Formation energy and mean nearest-neighbour distance computed for crystals of 5 elements

For this table I ran VASP 6.6.1 with r2SCAN on 7 crystals of 5 elements and took their formation energy and mean nearest-neighbour distance from the output. The column with the mean atomic mass is taken from the formula, not from the calculations.

| crystal | structure | formation energy (eV/atom) | mean nearest-neighbour distance (Å) | mean atomic mass (u) |
|---|---|---|---|---|
| MgCuAgSiS4 | I-4 | -0.8089 | 2.25 | 44.0 |
| Zn4Ge2SnPbAs8 | C2 | -0.2042 | 2.48 | 83.3 |
| KBe2BO3F2 | R-3c | -3.0695 | 1.59 | 17.1 |
| ZrHfTi2Nb2N6 | C2 | -1.7080 | 2.17 | 52.9 |
| TaNbW2Si6Ge2 | Pc | -0.2690 | 2.64 | 79.6 |
| ZnCd3TeSe2S | Pm | -0.7155 | 2.53 | 90.0 |
| Rb2SnI4BrCl | I4mm | -1.3102 | 3.00 | 101.4 |

The mean nearest-neighbour distance ranges from 1.59 Å for KBe2BO3F2 up to 3.00 Å for Rb2SnI4BrCl. As far as I can see, mean atomic mass and mean nearest-neighbour distance tend to rise together here. One case that goes against this is Zn4Ge2SnPbAs8 and TaNbW2Si6Ge2: Zn4Ge2SnPbAs8 has the higher mean atomic mass of the two (83.3 u against 79.6 u), yet its mean nearest-neighbour distance of 2.48 Å is smaller than the 2.64 Å of TaNbW2Si6Ge2.